Entries: 9 films with (010) faces. Columns: band gap, ionisation energy and electron affinity, as calculated with HSE06 in VASP 6.6.1. Before these runs, all structures were relaxed using r2SCAN.

<table>
<tr><th>crystal</th><th>crystal structure</th><th>film</th><th>band gap (eV)</th><th>ionisation energy (eV)</th><th>electron affinity (eV)</th></tr>
<tr><td>V2O5(010)</td><td>Pmmn</td><td>17.5 Å</td><td>2.385</td><td>7.6</td><td>5.234</td></tr>
<tr><td>ZnCdO2(010)</td><td>Cm</td><td>6.8 Å</td><td>2.283</td><td>6.8</td><td>4.509</td></tr>
<tr><td>In5AsP3N(010)</td><td>Imm2</td><td>6.1 Å</td><td>0.697</td><td>5.2</td><td>4.460</td></tr>
<tr><td>ZnCd2Hg3Te3S3(010)</td><td>Cm</td><td>6.5 Å</td><td>1.797</td><td>5.9</td><td>4.073</td></tr>
<tr><td>PbTe(010)</td><td>NiAs type</td><td>7.7 Å</td><td>1.090</td><td>5.1</td><td>4.033</td></tr>
<tr><td>TaNbP2(010)</td><td>Pc</td><td>14.1 Å</td><td>0.218</td><td>4.0</td><td>3.813</td></tr>
<tr><td>Al3InN4(010)</td><td>Cm</td><td>8.0 Å</td><td>2.709</td><td>6.1</td><td>3.381</td></tr>
<tr><td>AlBN2(010)</td><td>Pmc2_1</td><td>15.1 Å</td><td>3.308</td><td>6.0</td><td>2.722</td></tr>
<tr><td>YCN(010)</td><td>C2/m</td><td>5.6 Å</td><td>0.959</td><td>2.9</td><td>1.947</td></tr>
</table>

In most cases a higher ionisation energy comes with a larger band gap. Not every pair follows this. For V2O5(010) the ionisation energy is 7.6 eV, for AlBN2(010) it is 6.0 eV, yet the band gap of V2O5(010), at 2.385 eV, is smaller than the 3.308 eV of AlBN2(010). V2O5(010) has the highest ionisation energy (7.6 eV), YCN(010) the lowest (2.9 eV).